Calculated mean nearest-neighbour distance, formation energy and band gap of crystals of space group Cm

I run r2SCAN calculations in VASP 6.6.1 for 11 crystals of space group Cm, and the table shows the resulting mean nearest-neighbour distance, formation energy and band gap.

| crystal | mean nearest-neighbour distance (Å) | formation energy (eV/atom) | band gap (eV) |
|---|---|---|---|
| LuNb2AlO8 | 1.9118 | -3.20 | 3.58 |
| Ti2SnPb3O9 | 2.0325 | -2.25 | 2.71 |
| Mg4ZnCdTe6 | 2.7521 | -0.88 | 2.34 |
| Mg2Zn3O5 | 1.9658 | -2.16 | 2.09 |
| AlGa2InP4 | 2.3830 | -0.51 | 1.53 |
| Al4In2SbAs3P2 | 2.4522 | -0.49 | 1.25 |
| Zn3Cd5Se4S4 | 2.4914 | -0.78 | 1.23 |
| Ge3SnPb3C | 2.4385 | 0.50 | 0.00 |
| TaNb5CN2 | 2.1647 | -0.94 | 0.00 |
| Ge2Sb2Te5 | 2.8170 | -0.04 | 0.00 |
| TaNbC2 | 2.2236 | -0.72 | 0.00 |

Ge3SnPb3C has the highest formation energy in the table, 0.50 eV/atom, and LuNb2AlO8 the lowest, -3.20 eV/atom. I see a tendency for the mean nearest-neighbour distance to be larger in crystals whose formation energy is higher. Compare AlGa2InP4 with Mg4ZnCdTe6. The formation energy is -0.51 eV/atom for AlGa2InP4 and -0.88 eV/atom for Mg4ZnCdTe6. The mean nearest-neighbour distance is 2.3830 Å and 2.7521 Å. So AlGa2InP4 has the higher formation energy and yet the smaller mean nearest-neighbour distance. Another exception comes from Ge3SnPb3C and Zn3Cd5Se4S4. The formation energy of Ge3SnPb3C is higher, at 0.50 eV/atom compared with -0.78 eV/atom for Zn3Cd5Se4S4, but Ge3SnPb3C still shows a mean nearest-neighbour distance of 2.4385 Å, which is smaller than the 2.4914 Å of Zn3Cd5Se4S4.